In this section we turn to 16 crystals that contain indium, whose bulk modulus and mean nearest-neighbour distance were calculated with PBE using the unnamed plane-wave code and are set out in the table below. The column of mean atomic masses is derived from the formulae and does not depend on the calculations.

```
crystal      structure  bulk modulus (GPa)  mean nearest-neighbour distance (Å)  mean atomic mass (u)
Sc3In2N5        I4/mmm              181.17                                2.249                    43
ScGaIn2O6           R3              162.50                                2.045                    44
ScAlIn2N4         P2/c              186.01                                2.175                    45
ScGaInN3          C2/m              183.22                                2.195                    45
GaInCu2O4        P-6m2              130.36                                1.923                    47
YAlIn2N4          Cmmm              171.51                                2.217                    50
GaIn2N3         Cmc2_1              134.56                                2.073                    57
AlIn5N6           P31m              132.33                                2.062                    57
ZrInN2          P4/mmm              184.89                                2.325                    59
In4AsP3     I2_12_12_1               56.60                                2.594                    78
MgIn2As2          R-3m               46.55                                2.759                    81
In6As3P2N         P31m               58.67                                2.445                    82
Ga2In2Sb3P         R3m               44.30                                2.629                    96
GaIn2Sb3            Cm               38.64                                2.768                   111
InSb              Immm               47.20                                3.065                   118
GaIn5Pt3         I-4m2               92.24                                2.756                   137
```

The mean nearest-neighbour distances range from 1.923 Å for GaInCu2O4 up to 3.065 Å for InSb. Comparing the mean atomic mass with the mean nearest-neighbour distance, one finds that the two mostly rise together, a higher mean atomic mass going with a larger mean nearest-neighbour distance in most of the table. A departure from this tendency is seen for AlIn5N6 and Sc3In2N5. Of the two, AlIn5N6 has the higher mean atomic mass, 57 u compared with 43 u, whereas its mean nearest-neighbour distance, 2.062 Å, is smaller than the 2.249 Å of Sc3In2N5.